This record gives calculated lattice parameter a, effective hole mass and minimum optical phonon frequency for 6 crystals of space group P-4m2 that contain phosphorus. The calculations were run in GPAW with r2SCAN.

```
crystal  a (Å)  hole mass (mₑ)  min. optical phonon at Γ (cm⁻¹)
AlInSbP  4.247             0.2                             49.3
Al4As3P  3.983             0.3                             90.1
GaAlP2   3.878             0.3                            130.0
Al2AsP   3.946             0.3                            130.8
AlBP2    3.491             0.3                            203.6
YGaP2    4.089             0.7                             71.8
```

The lattice parameter a ranged from 3.491 Å for AlBP2 to 4.247 Å for AlInSbP. Crystals with a larger lattice parameter a generally had a lower minimum optical phonon frequency. Against the tendency, Al2AsP shows a larger lattice parameter a than GaAlP2 (3.946 Å vs. 3.878 Å), while its minimum optical phonon frequency is higher (130.8 cm⁻¹ vs. 130.0 cm⁻¹).